# The density, band gap and mean nearest-neighbour distance of crystals that contain zinc compared

For this exercise we take 20 crystals that contain zinc and tabulate their density, band gap and mean nearest-neighbour distance, values that were calculated with r2SCAN using VASP. Unlike the other columns, the mean atomic mass needs no calculation of this kind, since it follows from the formula.

\begin{tabular}{lrrrr}
\hline
crystal & mean atomic mass (u) & density (g/cm³) & band gap (eV) & mean nearest-neighbour distance (Å) \\
\hline
ZnAg3 (Cu3Au type) & 97.25 & 9.8 & 0.000 & 2.859 \\
LiZnAg2 (P4/mmm) & 72.02 & 7.8 & 0.000 & 2.707 \\
Zn3Bi2 (Pn-3m) & 122.82 & 7.5 & 0.000 & 2.808 \\
Zn2SiSnBi4 (I-4) & 139.18 & 7.1 & 0.000 & 2.739 \\
TiZn3 (Cu3Au type) & 61.00 & 6.9 & 0.000 & 2.744 \\
Sr2ZnWO6 (Fm-3m) & 52.05 & 6.8 & 3.259 & 2.112 \\
La2Zn6Si3Pb (P-6m2) & 80.13 & 6.8 & 0.000 & 2.693 \\
ZnSe (rock salt) & 72.18 & 6.4 & 0.000 & 2.661 \\
NdZn2Si2 (I4/mmm) & 66.23 & 6.1 & 0.000 & 2.587 \\
Zn7HgTe8 (Pm) & 104.94 & 5.9 & 1.272 & 2.654 \\
Zn3CdTe4 (P-43m) & 102.37 & 5.6 & 1.540 & 2.679 \\
Zr2Zn4SiGeN8 (P1) & 41.05 & 5.6 & 2.743 & 1.893 \\
Zn2SeO (P3m1) & 56.43 & 5.5 & 0.000 & 2.128 \\
MgZn2Se2S (P3m1) & 57.51 & 5.2 & 0.343 & 2.610 \\
Zn2SiSnAs4 (I-4) & 72.16 & 5.1 & 0.975 & 2.426 \\
ZnCuS2 (P-4m2) & 48.26 & 4.4 & 0.000 & 2.274 \\
ZnIn2S4 (I-4) & 60.47 & 4.2 & 2.095 & 2.385 \\
Ca3ZnO4 (R-3m) & 31.20 & 4.1 & 3.803 & 2.319 \\
Mg2ZnCoF8 (P-1) & 27.08 & 4.0 & 1.948 & 1.984 \\
Zn2SiH2O5 (Imm2) & 24.09 & 3.5 & 3.814 & 1.461 \\
\hline
\end{tabular}

The mean nearest-neighbour distance and the mean atomic mass tend to rise together: where the mean nearest-neighbour distance is larger, the mean atomic mass is usually higher too. A case that runs against it is TiZn3, whose mean nearest-neighbour distance of 2.744 Å exceeds the 2.654 Å of Zn7HgTe8, while its mean atomic mass of 61.00 u is lower than the value for Zn7HgTe8, 104.94 u. Compare LiZnAg2 and Zn2SiSnBi4. Their mean nearest-neighbour distance is almost equal (2.707 Å and 2.739 Å), while the mean atomic mass is 72.02 u for the first and 139.18 u for the second.